The table below lists the net spin moment per atom, degree of spin polarisation near the Fermi level, volume per atom and density of 6 crystals that contain tellurium, all calculated with PBE+D3(BJ) in GPAW 26.7.0.

```
crystal     structure  net moment per atom (μB)  degree of spin polarisation (%)  volume per atom (Å³)  density (g/cm³)
V2TeSe3          P3m1                       0.2                             1.16                 20.02              6.4
Ti2VTe3Se3       P3m1                       0.1                            17.16                 22.50              6.3
VSnTe2S2        P-6m2                       0.1                            18.09                 22.53              6.0
HfTiVTe6         P3m1                       0.1                            35.40                 25.60              7.5
VWTe2S2          P3m1                       0.1                            57.48                 20.11              7.6
VPt2Te2Se4       C2/m                       0.2                            59.73                 21.61              8.6
```

Of all the crystals in the table, VPt2Te2Se4 has the highest density, 8.6 g/cm³, and VSnTe2S2 the lowest, 6.0 g/cm³. As a broad tendency, the crystals with the higher degree of spin polarisation near the Fermi level are also those with the higher density, but the tendency admits exceptions. Compare VSnTe2S2 with V2TeSe3. The degree of spin polarisation near the Fermi level is 18.09 % for VSnTe2S2 and 1.16 % for V2TeSe3, so that of VSnTe2S2 is higher. Even so, the density of VSnTe2S2, 6.0 g/cm³, is lower than that of V2TeSe3, 6.4 g/cm³.